## Results for crystals of space group P-3 that contain oxygen: band gap and lattice parameter a

Listed below are 14 crystals of space group P-3 that contain oxygen together with their band gap and lattice parameter a, as calculated with PBEsol using VASP 6.6.1. These calculations leave open whether every crystal listed can be made, and several exist only on paper.

```
crystal        band gap (eV)  a (Å)
BaLi2MgP2O8              5.8   5.04
BaAl2Si2O8               4.9   5.30
BaSr2Si6N2O12            4.7   7.46
Ba3P6N8O6                4.5   7.41
Sr3Si6N2O12              4.5   7.39
K3NaSe2O6                4.3   5.97
BaGa2Si2O8               4.2   5.34
BaLi2MgAs2O8             3.8   5.20
KNa3Te2O6                3.5   5.92
K3NaTe2O6                3.5   6.11
CsSbP2O8                 3.2   4.85
BaIn2Si2O8               3.1   5.49
Cs2Sn2Pb2O7              2.8   6.22
Mg4Ta2O9                 0.5   5.18
```

The lattice parameter a ranges from 4.85 Å for CsSbP2O8 to 7.46 Å for BaSr2Si6N2O12. No clear trend connects the band gap with the lattice parameter a among these crystals. A mean lattice parameter a of 7.42 Å is found for the 3 crystals that contain nitrogen, compared with 5.51 Å for the rest.